This table holds calculated maximum atomic spin moment and band gap for 8 crystals that contain sodium. The method was r2SCAN, run in Quantum ESPRESSO 7.5. Structural relaxation was done first, with PBEsol, not with the method used for the values here.

<table>
<tr><th>crystal</th><th>max. spin moment of an atom (μB)</th><th>band gap (eV)</th></tr>
<tr><td>Na2NiO2 (P-3m1)</td><td>1.24</td><td>0.0</td></tr>
<tr><td>Cs2NaCoF6 (Fm-3m)</td><td>3.12</td><td>0.0</td></tr>
<tr><td>NaNiO2 (C2/m)</td><td>0.83</td><td>0.2</td></tr>
<tr><td>NaCrS2 (P-3m1)</td><td>2.87</td><td>1.7</td></tr>
<tr><td>Na4Cr2NiPdF14 (C2/m)</td><td>2.40</td><td>1.9</td></tr>
<tr><td>NaMnO2 (P-1)</td><td>3.26</td><td>1.9</td></tr>
<tr><td>Na2CrNiF7 (Imma)</td><td>2.41</td><td>2.9</td></tr>
<tr><td>Na2MnF6 (Fm-3m)</td><td>2.51</td><td>3.3</td></tr>
</table>

Sorting by maximum atomic spin moment does not sort by band gap. In this set they seem unrelated. For the 3 crystals that contain oxygen, the band gap averages 0.7 eV. For all the others it averages 2.0 eV. Calculations like these do not tell us whether every crystal here can be made. Some exist only on paper.